Calculated mean nearest-neighbour distance, density and Fermi velocity of crystals of three elements

The table below lists the mean nearest-neighbour distance, density and Fermi velocity of 11 crystals of three elements. All values were calculated with PBE in VASP.

```
crystal,structure,mean nearest-neighbour distance (Å),density (g/cm³),mean Fermi velocity (×10⁵ m/s)
TiWN2,P-6m2,2.16,10.73,2.4
Nb2CS,Imm2,2.34,7.04,3.0
AlCuPt,Imm2,2.64,11.40,9.1
TiZnGa2,P4/mmm,2.78,6.84,6.4
PdPtSi2,P4/mmm,2.66,10.23,8.1
LiAlAg2,P4/mmm,2.75,6.48,12.1
TiWSi,P3m1,2.58,8.92,2.2
NiCu2Ag,F-43m,2.58,9.24,5.7
Al2PBr,R-3m,2.65,3.30,6.4
CoCuPt2,P-6m2,2.65,15.38,3.5
MgRuAs2,R3m,2.42,4.81,3.3
```

As a rule, crystals with a larger mean nearest-neighbour distance are seen to have a higher Fermi velocity as well, although there are exceptions. An exception to this tendency is formed by TiZnGa2 and AlCuPt. The mean nearest-neighbour distance of TiZnGa2 is larger (2.78 Å against 2.64 Å), yet its Fermi velocity (6.4 ×10⁵ m/s) is lower than that of AlCuPt (9.1 ×10⁵ m/s). For the 3 crystals that contain aluminium, the Fermi velocity averages 9.2 ×10⁵ m/s. The remaining crystals average 4.3 ×10⁵ m/s.